Calculations with mBJ in VASP provided the effective electron masses for the 11 crystals that contain aluminium in the following table. Before these calculations, all structures had been relaxed with r2SCAN. The mean atomic mass is not a result of the calculations but follows directly from the formula.

```
crystal             mean atomic mass (u)  electron mass (mₑ)
AlInCdTe2S2 (C2)                      82               0.265
AlAgTeS (C2)                          74               0.265
AlGa3Cd2S8 (C2)                       51               0.308
YAlIn2N4 (P1)                         50               0.253
Lu3Al4InO12 (R3)                      47               0.567
TaAlO4 (Cmmm)                         45               1.070
La2Y2Al2O9 (P3m1)                     44               1.047
ScAlGa2In4O12 (P1)                    43               0.364
AlGaIn2O6 (Cm)                        42               0.353
TaNb3Al4O16 (Immm)                    34               1.206
Rb2NaAlF6 (Fm-3m)                     33               0.574
```

The effective electron mass ranges from 0.253 mₑ for YAlIn2N4 to 1.206 mₑ for TaNb3Al4O16. There is a tendency for the mean atomic mass to be lower where the effective electron mass is larger. One case against the tendency: TaAlO4, with a larger effective electron mass than AlGaIn2O6 (1.070 mₑ against 0.353 mₑ), has a mean atomic mass of 45 u, which is higher than the 42 u of AlGaIn2O6. Averaged over the 6 crystals that contain oxygen, the effective electron mass is 0.768 mₑ, compared with 0.333 mₑ for the rest.